Calculated band gaps of crystals that contain hafnium

Calculations with vdW-DF-cx in Quantum ESPRESSO 7.5 have given us the band gaps of 12 crystals that contain hafnium, which are set out in the table below. Before these calculations, the crystal structures had been relaxed with PBE+D3(BJ). Unlike the other columns, the mean atomic mass was not calculated but taken from the formula of each crystal.

```
crystal              mean atomic mass (u)  band gap (eV)
HfTeS (P3m1)                          113          0.000
Hf3Se2S4 (P-3m1)                       91          0.503
HfPtTe4 (P2/m)                        147          0.000
HfSnSeS3 (P3m1)                        79          0.496
HfSiTe4 (Cmc2_1)                      119          0.198
HfW3S8 (P-6m2)                         82          0.000
Hf2SiGeTe8 (Cm)                       123          0.149
Hf3Se2S4 (P3m1)                        91          0.495
HfTiCl8 (P2)                           51          2.368
HfCl4 (P2/c)                           64          3.965
ZrHfSn2Se2S6 (P3m1)                    71          0.390
HfGeTe4 (Cmc2_1)                      127          0.160
```

For the rest of the table the mean band gap is 1.174 eV, whereas for the 5 crystals that contain tellurium it is 0.101 eV. The table suggests that a higher mean atomic mass goes, more often than not, with a smaller band gap. Against this trend, HfSiTe4 combines a higher mean atomic mass than HfW3S8 (119 u versus 82 u) with a band gap that is larger (0.198 eV versus 0.000 eV).

Whether each of these crystals can be prepared is not something the calculations can answer, and a number of them exist only on paper.